For 13 crystals that contain phosphorus, we calculated the band gaps with r2SCAN, using GPAW 26.7.0, and collect the results in the following table. We did not relax the structures again. They had already been relaxed with PBEsol. The mean atomic mass in the table is not a result of the calculations. It follows directly from the chemical formula. Calculations of this kind do not show whether all of these crystals can be made, and some of them exist only on paper.

```
crystal             band gap (eV)  mean atomic mass (u)
SnP (rock salt)             0.000                    75
In3P2N (P3m1)               0.000                    70
Ga5SbAs2P4 (Cm)             0.174                    62
FeRuSiP (Pm)                0.000                    54
YNi2P2 (I4/mmm)             0.000                    54
PtPN3 (Amm2)                0.000                    54
BSbP2 (P-4m2)               0.000                    49
Al3As2P (Imm2)              1.783                    44
Ca2Si2AsP2Cl3 (Cm)          0.187                    38
GaBP2 (R3m)                 0.624                    36
KPTeH2O3 (Cm)               3.491                    31
Al2B2AsP3 (Amm2)            0.725                    30
NaP3 (R-3m)                 0.930                    29
```

Looking down the table, one sees that the band gap mostly runs opposite to the mean atomic mass: crystals with a higher mean atomic mass usually have a smaller band gap. A comparison of Ga5SbAs2P4 with BSbP2 runs against this tendency: Ga5SbAs2P4 has a higher mean atomic mass (62 u against 49 u), and yet its band gap, 0.174 eV, is larger than the 0.000 eV of BSbP2.